# Crystals of space group Pmmn, calculated density and mean nearest-neighbour distance

The density and mean nearest-neighbour distance shown here for 16 crystals of space group Pmmn are calculated values. SevenNet was used, with SevenNet-l3i5 as the method. Mean atomic masses are taken from the formulas and are not results of the calculations.

```
crystal  density (g/cm³)  mean atomic mass (u)  mean nearest-neighbour distance (Å)
InBN2              5.368                    38                                 1.63
MgTi2O5            3.305                    25                                 1.87
LiTa3O8            6.778                    56                                 1.88
NaTa3O8            6.497                    58                                 1.92
Ta2O5              7.400                    63                                 1.93
KTa3O8             6.102                    59                                 1.95
ZrHfO4             8.024                    56                                 2.08
TaNbN2            11.460                    75                                 2.17
TaNbC2            10.894                    74                                 2.23
CoPdSi2            7.316                    55                                 2.36
Ni3Pd              9.714                    71                                 2.50
NiPd              10.386                    83                                 2.52
TaNi3             12.043                    89                                 2.53
Cu3Sn              8.907                    77                                 2.64
Ag3Sn              9.398                   111                                 2.98
Pb2TeSe            7.881                   155                                 3.14
```

- The highest density in the table is found for TaNi3 (12.043 g/cm³), the lowest for MgTi2O5 (3.305 g/cm³).
- When the crystals are compared by density, those with the higher values are mostly found to have a higher mean atomic mass too.
- An exception is found for TaNbC2 and Pb2TeSe: the density of TaNbC2 is higher (10.894 g/cm³ against 7.881 g/cm³), yet its mean atomic mass is lower (74 u against 155 u).
- The lower density of Pb2TeSe compared with TaNbC2 comes from the room its atoms take up: 32.71 Å³ per atom, against 11.35 Å³. Its atoms are heavier, but density is the mean atomic mass over the volume per atom, and here the difference in volume dominates.
- When one element is replaced by the next one down its group, the density falls at each step: LiTa3O8 6.778 g/cm³, NaTa3O8 6.497 g/cm³, KTa3O8 6.102 g/cm³.
- The 3 crystals that contain nickel have a mean density of 10.714 g/cm³, the others one of 7.641 g/cm³.